# Crystals of two elements: band gaps

This table covers 8 crystals of two elements. It shows band gaps. These were computed with DD-RSH-CAM, using VASP. Geometry: relaxed with r2SCAN before the calculations shown here. The mean atomic mass is not a calculated result. It follows from the formula.

\begin{tabular}{lrr}
\hline
crystal & mean atomic mass (u) & band gap (eV) \\
\hline
HfSe2 (P2\_1/c) & 112.14 & 1.196 \\
AlSb (wurtzite) & 74.37 & 1.572 \\
GaP (zinc blende) & 50.35 & 2.233 \\
BeTe (zinc blende) & 68.31 & 2.940 \\
ZnSe (zinc blende) & 72.18 & 2.981 \\
MgTe (R3m) & 75.95 & 3.627 \\
MgTe (wurtzite) & 75.95 & 3.649 \\
SbO2 (C2/c) & 51.25 & 4.171 \\
\hline
\end{tabular}

Is band gap related to mean atomic mass in this table? Not in any clear way.